# Band gap and mean nearest-neighbour distance for a set of films that contain tellurium

This table holds calculated values of the band gap and mean nearest-neighbour distance for 9 films that contain tellurium, obtained with PBEsol in VASP 6.6.1.

```
crystal           crystal structure    film  band gap (eV)  mean nearest-neighbour distance (Å)
Pt2Te2SeS(11-20)               P3m1   5.8 Å            0.0                               2.4702
FeTe(11-20)               NiAs type   4.0 Å            0.0                               2.5096
Zn2HgTe3(11-20)                P3m1   4.4 Å            1.9                               2.5949
ZnCdTe2(11-20)                  R3m   6.6 Å            1.5                               2.6422
HgTe(100)               zinc blende  11.5 Å            0.4                               2.7797
NaInTe2(101)                 I4/mcm   8.1 Å            1.1                               2.8741
ZrTe(010)                      Pnma   3.7 Å            0.0                               2.8788
Pb4Te3S(100)                   C2/m  21.8 Å            0.7                               2.9837
LaTe2(100)                     Pma2  20.3 Å            0.0                               3.1587
```

The mean nearest-neighbour distance is largest for LaTe2(100), at 3.1587 Å, and smallest for Pt2Te2SeS(11-20), at 2.4702 Å. We find no clear connection between the mean nearest-neighbour distance and the band gap of these crystals.